## Crystals that contain oxygen: calculated bulk modulus, density, band gap and volume per atom

Calculations with PBE+U in the unnamed plane-wave code provided the bulk modulus, density, band gap and volume per atom of the 8 crystals that contain oxygen listed here.

```
crystal	bulk modulus (GPa)	density (g/cm³)	band gap (eV)	volume per atom (Å³)
HfGeO4 (Cmmm)	205.39	7.697	1.50	11.3
HfGeO4 (F-43m)	93.93	3.376	4.46	25.8
ScGaCu2O4 (P-3m1)	135.02	5.156	1.50	12.3
BaSrZrTiO6 (F-43m)	158.30	5.576	2.70	13.7
SrCeO3 (P3m1)	103.24	5.824	2.18	15.7
PbTiO3 (cubic perovskite)	172.05	8.021	2.02	12.5
GaInCu2O4 (P-3m1)	126.49	6.055	0.83	12.9
La2TiPbO6 (R-3)	91.94	6.753	2.31	15.5
```

In this set, La2TiPbO6 has the lowest bulk modulus, 91.94 GPa, and HfGeO4 (Cmmm) the highest, 205.39 GPa. Crystals with a larger volume per atom mostly have a lower bulk modulus. The tendency fails for HfGeO4 (F-43m) and La2TiPbO6. Although HfGeO4 (F-43m) has the larger volume per atom, 25.8 Å³ against 15.5 Å³, its bulk modulus of 93.93 GPa is higher than the 91.94 GPa of La2TiPbO6.